## Values of minimum direct gap, lattice parameter a and density for crystals of space group I2_12_12_1 that contain sulfur

The table below holds the minimum direct gap, lattice parameter a and density of 6 crystals of space group I2_12_12_1 that contain sulfur. All values were calculated with r2SCAN in the unnamed plane-wave code. Such calculations leave open whether each crystal here can actually be made, and a few are known only on paper.

| crystal | minimum direct gap (eV) | a (Å) | density (g/cm³) |
|---|---|---|---|
| LiGaSeS | 3.1 | 5.6567 | 3.61 |
| LiInSeS | 2.4 | 5.7845 | 3.95 |
| AlCuSeS | 1.8 | 5.4341 | 4.20 |
| AlAgSeS | 2.2 | 5.7627 | 4.47 |
| Zn2HgS3 | 1.1 | 3.9321 | 6.09 |
| AlAuSeS | 1.6 | 5.5838 | 6.20 |

A larger lattice parameter a mostly goes with a larger minimum direct gap. An exception is LiInSeS: its lattice parameter a is larger than that of LiGaSeS (5.7845 Å against 5.6567 Å), yet its minimum direct gap is smaller (2.4 eV against 3.1 eV). The lattice parameter a follows no single direction in the series AlCuSeS 5.4341 Å, AlAgSeS 5.7627 Å, AlAuSeS 5.5838 Å, where one element moves down its group.